Crystals that contain iodine: minimum direct gaps

The table lists the minimum direct gaps of 9 crystals that contain iodine, calculated with B3PW91 in PySCF 2.15.1. All structures were taken from an earlier relaxation with PBEsol. Unlike the other values, the mean atomic mass comes directly from the formula.

```json
[
  {"crystal": "CsRbIBr", "structure": "P4/mmm", "mean atomic mass (u)": 106, "minimum direct gap (eV)": 5.445},
  {"crystal": "Pb2SbI", "structure": "P3m1", "mean atomic mass (u)": 166, "minimum direct gap (eV)": 1.132},
  {"crystal": "CsBaI3", "structure": "cubic perovskite", "mean atomic mass (u)": 130, "minimum direct gap (eV)": 4.925},
  {"crystal": "KI", "structure": "rock salt", "mean atomic mass (u)": 83, "minimum direct gap (eV)": 5.388},
  {"crystal": "CsSrI3", "structure": "cubic perovskite", "mean atomic mass (u)": 120, "minimum direct gap (eV)": 5.187},
  {"crystal": "TlI", "structure": "CsCl type", "mean atomic mass (u)": 166, "minimum direct gap (eV)": 2.674},
  {"crystal": "CsRbI2", "structure": "P-3m1", "mean atomic mass (u)": 118, "minimum direct gap (eV)": 5.290},
  {"crystal": "Ba2SbI", "structure": "P3m1", "mean atomic mass (u)": 131, "minimum direct gap (eV)": 2.623},
  {"crystal": "CsPbI3", "structure": "cubic perovskite", "mean atomic mass (u)": 144, "minimum direct gap (eV)": 1.901}
]
```

Minimum direct gap and mean atomic mass mostly change in opposite directions, with larger minimum direct gaps going along with lower mean atomic masses. The trend does not always hold. TlI has a larger minimum direct gap than CsPbI3 (2.674 eV against 1.901 eV), yet its mean atomic mass is higher: 166 u compared with 144 u. The 5 crystals that contain caesium have a mean minimum direct gap of 4.550 eV, the others one of 2.954 eV.